Calculations with r2SCAN in GPAW 26.7.0 give the minimum direct gap and formation energy of 9 crystals of space group Cmc2_1. The table collects the results. Unlike the other columns, the mean atomic mass requires no calculation. The formula determines it.

| crystal | mean atomic mass (u) | minimum direct gap (eV) | formation energy (eV/atom) |
|---|---|---|---|
| B2O3 | 14 | 9.636 | -2.52 |
| Mg2ZnSe2S | 51 | 3.156 | -1.31 |
| Mg2CdSe2S | 59 | 2.722 | -1.28 |
| BaSrZnP2 | 70 | 1.083 | -1.11 |
| BaSrCdP2 | 80 | 1.242 | -1.11 |
| NaCuO2 | 30 | 1.742 | -1.04 |
| BaSrHgP2 | 97 | 0.708 | -1.02 |
| RbKTe3 | 101 | 0.882 | -0.86 |
| ScIn2N3 | 53 | 2.006 | -0.69 |

- Of all entries, B2O3 has the largest minimum direct gap (9.636 eV). At the other end stands BaSrHgP2, with 0.708 eV.
- The minimum direct gap and the mean atomic mass tend to move in opposite directions. Where the minimum direct gap is larger, the mean atomic mass is mostly lower.
- Mg2CdSe2S is an exception. Its minimum direct gap is larger than that of NaCuO2 (2.722 eV against 1.742 eV). Yet its mean atomic mass, 59 u, is higher than that of NaCuO2, 30 u.
- In the series BaSrZnP2 1.083 eV, BaSrCdP2 1.242 eV, BaSrHgP2 0.708 eV, one element is replaced by the next one down its group. The minimum direct gap neither rises nor falls all the way.